The effective electron mass, Poisson's ratio and maximum zone-centre phonon frequency without LO shift of 9 crystals that contain magnesium were computed with r2SCAN. VASP 6.6.1 was used for all runs, and the table shows the results.

\begin{tabular}{lrrr}
\hline
crystal & electron mass (mₑ) & Poisson's ratio & max. phonon at Γ, no LO shift (cm⁻¹) \\
\hline
CaMgFeH6 (F-43m) & 0.977 & 0.2195 & 1839 \\
MgAl4CdO8 (F-43m) & 0.366 & 0.3111 & 844 \\
MgGeN2 (P3m1) & 0.159 & 0.2737 & 834 \\
MgO (P4\_2/mnm) & 0.377 & 0.3465 & 635 \\
CaMg2N2 (P-3m1) & 0.247 & 0.2011 & 521 \\
MgBeCd2Te4 (P3m1) & 0.149 & 0.3384 & 454 \\
MgS (wurtzite) & 0.278 & 0.3446 & 342 \\
Mg2Ge (antifluorite) & 0.242 & 0.1637 & 264 \\
CaMg2Sb2 (P-3m1) & 0.312 & 0.2250 & 252 \\
\hline
\end{tabular}

Here the Poisson's ratio and the effective electron mass seem unrelated. Neither tracks the other in a clear way. The Poisson's ratio ranges from 0.1637 for Mg2Ge to 0.3465 for MgO. The 3 crystals that contain calcium have a mean Poisson's ratio of 0.2152. The others have a mean of 0.2963.